### Calculated values for crystals that contain phosphorus, Young's modulus and maximum zone-centre phonon frequency without LO shift

The following table gives calculated Young's modulus and maximum zone-centre phonon frequency without LO shift for 10 crystals that contain phosphorus. The calculations used MACE-MPA-0 and were carried out in MACE.

| crystal | Young's modulus (GPa) | max. phonon at Γ, no LO shift (cm⁻¹) |
|---|---|---|
| MgSiAsP (I2_12_12_1) | 72 | 426.4 |
| AlInAsP (Pmm2) | 82 | 381.7 |
| AlIn5P6 (Cm) | 82 | 388.4 |
| La4MgP4O (P-43m) | 89 | 396.1 |
| Ga7InAs3P5 (Cm) | 101 | 357.0 |
| Al2AsP (F-43m) | 101 | 392.7 |
| TaNb3P4 (C2/m) | 151 | 369.1 |
| Al2Ga2PN3 (Cm) | 162 | 616.4 |
| Hf4P3C (Pmmm) | 230 | 436.5 |
| TaNbMo2P4 (Amm2) | 323 | 262.0 |

Knowing the Young's modulus of a crystal in this set does not tell you much about its maximum zone-centre phonon frequency without LO shift. The highest Young's modulus in the table belongs to TaNbMo2P4, and the lowest Young's modulus belongs to MgSiAsP. Averaged over the 4 crystals that contain arsenic, the Young's modulus is 89 GPa, compared with 173 GPa for the remaining crystals.